Films that contain niobium: mean nearest-neighbour distance, ionisation energy, surface energy and electron affinity

We calculate the mean nearest-neighbour distance, ionisation energy, surface energy and electron affinity of 7 films that contain niobium with r2SCAN+rVV10, using the unnamed code, and collect the results in the table below.

| crystal | crystal structure | film | mean nearest-neighbour distance (Å) | ionisation energy (eV) | surface energy (J/m²) | electron affinity (eV) |
|---|---|---|---|---|---|---|
| LiNbO3(0001) | R-3 | 9.5 Å | 1.9105 | 7.03 | 0.480 | 2.532 |
| Ba2YNbO6(110) | Fm-3m | 12.0 Å | 2.1521 | 5.44 | 1.584 | 2.593 |
| Nb2O5(010) | Pmmn | 6.4 Å | 1.8649 | 6.09 | 0.963 | 3.776 |
| NbAlO4(010) | Pbcn | 16.9 Å | 1.8453 | 7.12 | 1.488 | 4.004 |
| NbVO5(010) | Cm | 3.7 Å | 1.7386 | 7.14 | 0.689 | 4.529 |
| MgNb2S4(001) | Pnnm | 5.0 Å | 2.3951 | 4.61 | 1.579 | 4.589 |
| NbNiO4(001) | P2/c | 9.9 Å | 1.8579 | 7.57 | 1.423 | 7.000 |

The mean nearest-neighbour distance and the ionisation energy run in opposite directions, with a larger mean nearest-neighbour distance generally going with a lower ionisation energy. Compared with Nb2O5(010), LiNbO3(0001) has a larger mean nearest-neighbour distance (1.9105 Å against 1.8649 Å) but a higher ionisation energy (7.03 eV against 6.09 eV), contrary to the trend. Nb2O5(010) and NbNiO4(001) have nearly the same mean nearest-neighbour distance (1.8649 Å and 1.8579 Å), but their ionisation energy differs clearly (6.09 eV against 7.57 eV).